For 10 cadmium interstitials, we worked out the maximum shift of a host atom and defect formation energy. The method was PET-OMat-S, and the program was UPET 0.3.1. The table shows the values.

\begin{tabular}{lrrrr}
\hline
crystal & crystal structure & defect & max. shift of a host atom (Å) & defect formation energy (eV) \\
\hline
CaCd3 & Cu3Au type & Cd interstitial, cell of 33 atoms & 0.76 & -0.67 \\
Cd4Te2SeS & R3m & Cd interstitial, cell of 33 atoms & 0.25 & 1.53 \\
Zn3CdTe4 & P3m1 & Cd interstitial, cell of 33 atoms & 0.22 & 1.63 \\
Cd3Se2S & I-4m2 & Cd interstitial, cell of 31 atoms & 0.16 & 1.92 \\
ZnCdSe2 & R3m & Cd interstitial, cell of 29 atoms & 2.78 & 1.99 \\
Cd7Se2S5 & R3m & Cd interstitial, cell of 43 atoms & 0.43 & 2.04 \\
CaCd2As2 & P-3m1 & Cd interstitial, cell of 31 atoms & 0.17 & 2.13 \\
MgZn3Cd2O6 & C2 & Cd interstitial, cell of 37 atoms & 1.89 & 2.78 \\
RbCdF3 & cubic perovskite & Cd interstitial, cell of 41 atoms & 0.67 & 2.81 \\
CdS & wurtzite & Cd interstitial, cell of 37 atoms & 0.13 & 3.40 \\
\hline
\end{tabular}

In this table, the maximum shift of a host atom and the defect formation energy do not seem to be related. The Cd interstitial in CdS has the highest defect formation energy in the table, at 3.40 eV. The Cd interstitial in CaCd3 has the lowest defect formation energy, at -0.67 eV. The defect energies are for neutral defects. Atoms are exchanged with the pure elements.